# Calculated density, density of states near the Fermi level, mean nearest-neighbour distance and formation energy: crystals that contain vanadium

The density, density of states near the Fermi level, mean nearest-neighbour distance and formation energy in the following table are calculated values. They were obtained with r2SCAN in the unnamed code for 11 crystals that contain vanadium.

```
crystal   structure  density (g/cm³)  DOS within 0.2 eV of the Fermi level (states/eV per atom)  mean nearest-neighbour distance (Å)  formation energy (eV/atom)
Ta4VC5         R-3m            12.95                                                        0.4                               2.1935                     -0.6905
TaVN2          Pmm2            11.10                                                        0.1                               2.1375                     -1.2907
V3Fe3Sn2      P-6m2             7.86                                                        0.7                               2.5469                      0.0321
Nb3VCN3        P3m1             7.61                                                        0.4                               2.1805                     -1.0475
Nb2VC3        P-3m1             7.19                                                        0.4                               2.1744                     -0.6201
V7Ni         I4/mmm             6.73                                                        0.9                               2.5301                     -0.0647
V2GaC      P6_3/mmc             6.47                                                        0.6                               2.1804                     -0.6159
NbV5C3         P31m             6.23                                                        0.4                               2.0190                     -0.5649
ScNb2VB4       Amm2             6.05                                                        0.4                               2.0963                     -0.7042
Nb2VSi6        C222             5.37                                                        0.4                               2.5208                     -0.4887
VSi2         P6_422             4.75                                                        0.5                               2.4716                     -0.4655
```

- In most cases, the crystals whose mean nearest-neighbour distance is larger are also those whose formation energy is higher.
- Not every pair fits. Take Nb3VCN3 (mean nearest-neighbour distance 2.1805 Å, formation energy -1.0475 eV/atom) and NbV5C3 (mean nearest-neighbour distance 2.0190 Å, formation energy -0.5649 eV/atom): Nb3VCN3 has the larger mean nearest-neighbour distance, yet its formation energy is lower.
- With 2.5469 Å, the mean nearest-neighbour distance of V3Fe3Sn2 is the largest in this table. The mean nearest-neighbour distance of NbV5C3, 2.0190 Å, is the smallest.